## Maximum zone-centre phonon frequency without LO shift, volume per atom, density and minimum optical phonon frequency for a set of crystals that contain titanium

The following 6 crystals that contain titanium were calculated with Buckingham, using LAMMPS 22 Jul 2025. For each crystal the table shows the maximum zone-centre phonon frequency without LO shift, volume per atom, density and minimum optical phonon frequency.

```
crystal          max. phonon at Γ, no LO shift (cm⁻¹)  volume per atom (Å³)  density (g/cm³)  min. optical phonon at Γ (cm⁻¹)
TiO2 (P3_221)                                   922.1                  21.4              2.1                            55.50
TiO2 (rutile)                                   869.9                  10.1              4.4                           144.32
TiO2 (P4_2/mnm)                                 869.9                  10.1              4.4                           144.32
TiO2 (C2/m)                                     921.8                  11.9              3.7                           154.06
TiO2 (Pbcn)                                     844.0                  10.0              4.4                           222.85
TiO2 (I4_1/amd)                                 825.3                  11.3              3.9                           225.74
```

The volume per atom and the density tend to move in opposite directions here: a larger volume per atom usually comes with a lower density.